# Table of films with (11-20) faces with surface energy, band gap and mean nearest-neighbour distance

The table below lists the surface energy, band gap and mean nearest-neighbour distance of 6 films with (11-20) faces, all calculated with optB88-vdW in SIESTA.

| crystal | crystal structure | film | surface energy (J/m²) | band gap (eV) | mean nearest-neighbour distance (Å) |
|---|---|---|---|---|---|
| MgPb3(11-20) | P-6m2 | 3.5 Å | 0.55 | 0.000 | 3.20 |
| NiCu(11-20) | R-3m | 7.4 Å | 2.54 | 0.000 | 2.43 |
| NaBiS2(11-20) | R-3m | 4.1 Å | 0.49 | 2.185 | 2.63 |
| Si3C(11-20) | P3m1 | 6.8 Å | 0.89 | 0.176 | 2.00 |
| BaHfN2(11-20) | R3m | 9.1 Å | 0.95 | 0.388 | 2.14 |
| CsSbF6(11-20) | R-3 | 3.8 Å | 0.24 | 4.565 | 2.09 |

As a rough rule, crystals with a higher surface energy here tend to have a smaller band gap, though not in every case. BaHfN2(11-20) and MgPb3(11-20) go against the trend. The surface energy is higher for BaHfN2(11-20) (0.95 J/m² versus 0.55 J/m²), but the band gap of BaHfN2(11-20) (0.388 eV) is larger than that of MgPb3(11-20) (0.000 eV).